# Calculated gap between filled and empty levels and maximum atomic spin moment of point defects in crystals that contain tin

The table lists the gap between filled and empty levels and maximum atomic spin moment of 8 point defects in crystals that contain tin, calculated with PW91 in SIESTA. These calculations were performed on structures previously relaxed with PBE.

| crystal | crystal structure | defect | gap between filled and empty levels (eV) | max. spin moment of an atom (μB) |
|---|---|---|---|---|
| SnS2 | Fd-3m | In-doped, cell of 24 atoms | 0.000 | 0.11 |
| ZnSnO3 | R-3 | 25% Cu | 0.000 | 0.60 |
| HfZn2SnO6 | R3 | 12.5% Ag | 0.000 | 0.35 |
| Si3GeSn2N8 | C2 | Al-doped, cell of 28 atoms | 0.000 | 0.22 |
| CdMoSnO6 | P312 | H interstitial, cell of 28 atoms | 0.089 | 0.29 |
| SiSnC2 | P3m1 | 16.7% Bi | 0.187 | 0.61 |
| CsTlSnF6 | P3m1 | F interstitial, cell of 28 atoms | 0.386 | 0.40 |
| SnSiO4 | C222_1 | Si vacancy, cell of 23 atoms | 1.096 | 1.05 |

The mean gap between filled and empty levels was 0.428 eV among the 3 crystals that contain silicon and 0.095 eV among those that did not. On the whole, the maximum atomic spin moment and the gap between filled and empty levels rose together: crystals whose maximum atomic spin moment was larger mostly also had a larger gap between filled and empty levels. For ZnSnO3 with 25% Cu and the H interstitial in CdMoSnO6, the relation was reversed: ZnSnO3 with 25% Cu had the larger maximum atomic spin moment (0.60 μB, compared with 0.29 μB), yet its gap between filled and empty levels (0.000 eV) was smaller than that of the H interstitial in CdMoSnO6 (0.089 eV).